Density of states near the Fermi level, maximum shift of a host atom and outward shift of the neighbours for a set of point defects in crystals that contain nitrogen

The following table covers 13 point defects in crystals that contain nitrogen. The density of states near the Fermi level, maximum shift of a host atom and outward shift of the neighbours given there were calculated in VASP 6.6.1 with PBEsol.

```
crystal    crystal structure                                               defect  DOS within 0.4 eV of the Fermi level (states/eV per atom)  max. shift of a host atom (Å)  mean outward shift of neighbours (Å)
TaNbCN                  P3m1                          N vacancy, cell of 35 atoms                                                        0.5                           0.03                                 0.031
RuMoN2              P6_3/mmc                         Mo vacancy, cell of 31 atoms                                                        0.7                           0.33                                 0.058
Hf4Al2CN               P-3m1           Hf vacancy (next to 3 N), cell of 31 atoms                                                        0.3                           0.10                                 0.103
ZrHf6InN8              Fm-3m                  Zr-on-Hf antisite, cell of 32 atoms                                                        0.3                           0.03                                 0.033
TaN                  WC type                         Ta vacancy, cell of 35 atoms                                                        0.2                           0.15                                 0.101
TiTaCN                   R3m                          N vacancy, cell of 27 atoms                                                        0.4                           0.09                                 0.054
Zr4Hf2CN5               P3m1      C-on-N antisite (site 2 of 5), cell of 36 atoms                                                        0.3                           0.02                                −0.010
Nb3MoN4                P-6m2    Mo-on-Nb antisite (site 2 of 2), cell of 32 atoms                                                        0.4                           0.02                                −0.021
TaNb3N4                P-6m2  N vacancy (next to 4 Nb and 2 Ta), cell of 23 atoms                                                        0.3                           0.02                                 0.015
Al4Ga2PN5               P3m1     P-on-Al antisite (site 4 of 4), cell of 36 atoms                                                        0.1                           0.61                                 0.102
TaWMoN3                 P3m1   N vacancy (next to 3 Ta and 3 W), cell of 23 atoms                                                        0.4                           0.06                                −0.012
Zr2HfTiN4               Pmm2                  Zr-on-Hf antisite, cell of 32 atoms                                                        0.3                           0.03                                 0.028
TiN                NiAs type                          N vacancy, cell of 47 atoms                                                        0.4                           0.11                                 0.068
```

There is a general tendency for the maximum shift of a host atom to be larger where the outward shift of the neighbours is larger. This does not hold for the Hf vacancy in Hf4Al2CN and the Mo vacancy in RuMoN2. The outward shift of the neighbours of the Hf vacancy in Hf4Al2CN is larger, at 0.103 Å against 0.058 Å, but its maximum shift of a host atom is smaller, at 0.10 Å against 0.33 Å. The outward shift of the neighbours ranges from −0.021 Å for the Mo-on-Nb antisite in Nb3MoN4 to 0.103 Å for the Hf vacancy in Hf4Al2CN. Averaged over the 3 crystals that contain niobium, the outward shift of the neighbours is 0.008 Å. For the remaining crystals it is 0.052 Å.